Below, the minimum direct gap, electron affinity and ionisation energy of 8 films with (111) faces are shown. These values were obtained from PBE calculations in Quantum ESPRESSO 7.5.

| crystal | crystal structure | film | minimum direct gap (eV) | electron affinity (eV) | ionisation energy (eV) |
|---|---|---|---|---|---|
| BaCl2(111) | fluorite | 12.8 Å | 5.47 | 1.773 | 7.095 |
| PbF2(111) | fluorite | 13.8 Å | 4.37 | 2.418 | 6.702 |
| Sr3H4Cl2(111) | – | 10 Å, Cl at the surface | 3.39 | 4.273 | 6.413 |
| CdF2(111) | fluorite | 9.5 Å | 3.33 | 5.237 | 8.297 |
| Li2O(111) | antifluorite | 10.7 Å | 2.95 | 0.982 | 3.934 |
| C(111) | diamond | 14.4 Å, H-capped | 2.65 | 0.868 | 3.522 |
| Si(111) | diamond | 6.3 Å, H-capped | 1.94 | 3.508 | 4.941 |
| Cu2O(111) | Pn-3m | 9.9 Å | 0.53 | 4.302 | 4.827 |

The ionisation energy and the minimum direct gap tend to rise together. A higher ionisation energy is mostly found with a larger minimum direct gap. Against this tendency, the minimum direct gap of CdF2(111) (3.33 eV) is smaller than that of PbF2(111) (4.37 eV), although CdF2(111) has a higher ionisation energy (8.297 eV against 6.702 eV). At the top of the range in minimum direct gap stands BaCl2(111), with 5.47 eV. At the bottom stands Cu2O(111), with 0.53 eV.